# Overview of crystals of space group P-4m2 with calculated formation energy and net spin moment per atom

Below are 16 crystals of space group P-4m2, each with its formation energy and net spin moment per atom as calculated with PBE+U in VASP.

```
crystal	formation energy (eV/atom)	net moment per atom (μB)
ZnFe11O16	-1.66	1.857
ZnFe8Co3O16	-1.66	1.107
Li3Mn8O16	-1.99	1.000
Mn5Zn3Ni4O16	-1.67	0.893
Zn3Fe4Co5O16	-1.59	0.607
CsK3Mn2F12	-2.91	0.333
CsNa3Mn2F12	-2.79	0.333
Zn3CdNi8O16	-1.20	0.286
CsRb3Cr2F12	-2.98	0.222
Mn3CdRh8O16	-1.37	0.179
MgAl8Co3O16	-3.00	0.107
ZnCo11O16	-1.43	0.107
CoNi9Cu2O16	-1.05	0.036
Zn3Fe8SnO16	-1.71	0.000
Gd2In5Au3	-0.31	0.000
MgZn3Fe8O16	-1.84	0.000
```

Sorting by net spin moment per atom leaves the formation energy without a recognizable pattern.

Some of the crystals here exist only on paper, and calculations like these do not tell which of them can be made.